**Values of electron affinity, ionisation energy and band gap for films that contain mercury**

The following 16 films that contain mercury are shown with electron affinity, ionisation energy and band gap. The calculations used PBEsol and were run in VASP 6.6.1.

```
crystal            crystal structure                     film  electron affinity (eV)  ionisation energy (eV)  band gap (eV)
CdHg2Te2Se(010)                    –  14 Å, Se at the surface                     4.8                   5.200          0.362
Hg3Te2Se(100)                  I-4m2                    9.1 Å                     4.5                   4.975          0.482
CdHg2Te3(010)                   Imm2                   13.8 Å                     4.5                   5.025          0.563
HgSe(10-10)                 wurtzite                    3.8 Å                     4.5                   5.295          0.840
MgHgO2(11-20)                   P3m1                    8.4 Å                     5.1                   6.049          0.952
MgZnHg3Te5(100)                 Imm2                    9.1 Å                     4.1                   5.107          0.990
CsHgSe(001)                        –   7 Å, Cs at the surface                     1.5                   2.460          0.994
Hg5SeS4(100)                   I-4m2                    4.2 Å                     4.3                   5.435          1.145
Cd3HgTe4(010)                     Cm                   11.5 Å                     4.1                   5.254          1.177
Cd2HgTeS2(11-20)                P3m1                    6.4 Å                     4.3                   5.544          1.264
Cd4HgS5(11-20)                   R3m                    8.3 Å                     4.5                   5.879          1.409
Zn3Hg2TeS4(11-20)                  –   8 Å, Te at the surface                     4.0                   5.524          1.516
Zn2CdHgS4(11-20)                P3m1                    9.8 Å                     4.2                   5.786          1.559
AlGaHgO4(11-20)                  R3m                    6.3 Å                     4.9                   6.547          1.676
MgZn2HgS4(11-20)                P3m1                    5.9 Å                     3.9                   6.097          2.201
MgHg2SeS2(11-20)                P3m1                    4.2 Å                     3.7                   5.966          2.279
```

A higher ionisation energy goes with a larger band gap in most cases here. An exception is MgHgO2(11-20). It has a higher ionisation energy than Zn3Hg2TeS4(11-20) (6.049 eV and 5.524 eV), yet a smaller band gap (0.952 eV and 1.516 eV). The mean band gap is 1.625 eV for the 7 crystals that contain sulfur and 0.893 eV for the rest. For ionisation energy, MgHgO2(11-20) and MgZn2HgS4(11-20) are close, at 6.049 eV and 6.097 eV. For band gap they are far apart, at 0.952 eV and 2.201 eV. The band gap ranges from 0.362 eV for CdHg2Te2Se(010) to 2.279 eV for MgHg2SeS2(11-20).